Calculated volume per atom, maximum atomic spin moment, formation energy and density of crystals of space group C2/m

This table presents the volume per atom, maximum atomic spin moment, formation energy and density of 8 crystals of space group C2/m. The values were computed with PBEsol using Quantum ESPRESSO.

```
crystal      volume per atom (Å³)  max. spin moment of an atom (μB)  formation energy (eV/atom)  density (g/cm³)
Fe2CoNi3Pd2                  11.8                               2.9                     -0.0104            9.802
Fe2PdPt                      13.4                               2.9                     -0.0461           12.809
Zn3CoF8                      11.5                               2.5                     -2.1265            4.883
TiTa2VSe8                    20.6                               1.4                     -0.7347            7.346
NiPd                         12.6                               0.8                      0.0353           10.851
Li2AlNiO4                     8.2                               0.7                     -2.0715            4.161
LiNiO2                        8.3                               0.7                     -1.3391            4.894
Ca2PtRhO6                    11.1                               0.4                     -1.7430            7.083
```

Among the crystals in the table, TiTa2VSe8 has the largest volume per atom, at 20.6 Å³, while Li2AlNiO4 has the smallest, at 8.2 Å³. A higher density is usually accompanied by a larger volume per atom in this table. Not every pair follows the trend. NiPd, whose density is higher than that of TiTa2VSe8 (10.851 g/cm³ versus 7.346 g/cm³), has a volume per atom of 12.6 Å³, which is smaller than the 20.6 Å³ found for TiTa2VSe8. The density of a crystal equals its mean atomic mass over its volume per atom, and when these are given in u and Å³, multiplying by 1.6605 converts the result to g/cm³. Those 3 crystals in the table that contain oxygen average 9.2 Å³ in volume per atom, while the others average 14.0 Å³.